### Calculated mean nearest-neighbour distance and minimum direct gap for crystals that contain zirconium

Each row of the table is one of 8 crystals that contain zirconium. The columns hold mean nearest-neighbour distance and minimum direct gap, and these were computed in CP2K 2026.2 with LDA.

```
crystal,structure,mean nearest-neighbour distance (Å),minimum direct gap (eV)
ZrTiO4,P2/c,1.930,2.791
ZrTi3O8,Pm,1.840,3.191
Zr3TiSe2O6,Pm,2.087,0.959
PbZrO3,cubic perovskite,2.223,2.216
ZrS2,P4_2/nmc,2.521,0.723
ZrSiO4,Cmmm,1.838,1.248
ZrTiPb2O6,R3m,2.032,2.678
ZrS2,Pca2_1,2.494,1.043
```

Of all the crystals here, ZrS2 (P4_2/nmc) has the largest mean nearest-neighbour distance, with 2.521 Å. The smallest mean nearest-neighbour distance is found for ZrSiO4, with 1.838 Å. Most crystals with a larger minimum direct gap have a smaller mean nearest-neighbour distance. This is a tendency, not a strict rule. ZrTiO4 and ZrSiO4 go against this tendency. ZrTiO4 has the larger minimum direct gap of the two (2.791 eV and 1.248 eV), but its mean nearest-neighbour distance of 1.930 Å is larger than that of ZrSiO4, which is 1.838 Å.